Using HSE06@PBE in GPAW, we obtained the band gaps of 10 crystals that contain tungsten. The table shows them. Before these calculations, all structures had been relaxed with r2SCAN. Unlike the other columns, the mean atomic mass needs no calculation. The formula gives it.

```
crystal   structure  mean atomic mass (u)  band gap (eV)
CaMg2WO6     P2_1/c                 36.85           4.88
Ca3WO6          R-3                 40.01           5.22
Ca3WO6        Fm-3m                 40.01           4.60
Sr2MgWO6       I4/m                 47.94           4.82
W2MoO9         Cmmm                 50.64           1.85
ZnCdW2O8         P2                 56.12           4.73
WSnO4          Pnna                 61.09           2.13
Ag2WSnO6        R-3                 61.43           3.80
Ba2WPbO6       I4/m                 76.17           3.25
WSe3        P-42_1m                105.19           1.30
```

- The band gap largely runs against the mean atomic mass. Crystals with a higher mean atomic mass mostly show a smaller band gap.
- An exception is Ag2WSnO6. Its mean atomic mass of 61.43 u is higher than the 50.64 u of W2MoO9. Its band gap of 3.80 eV is larger than the 1.85 eV of W2MoO9.
- The band gap is largest for Ca3WO6 (R-3), at 5.22 eV, and smallest for WSe3, at 1.30 eV.
- WSnO4 and Ag2WSnO6 have nearly the same mean atomic mass, 61.09 u and 61.43 u. Their band gaps differ clearly: 2.13 eV and 3.80 eV.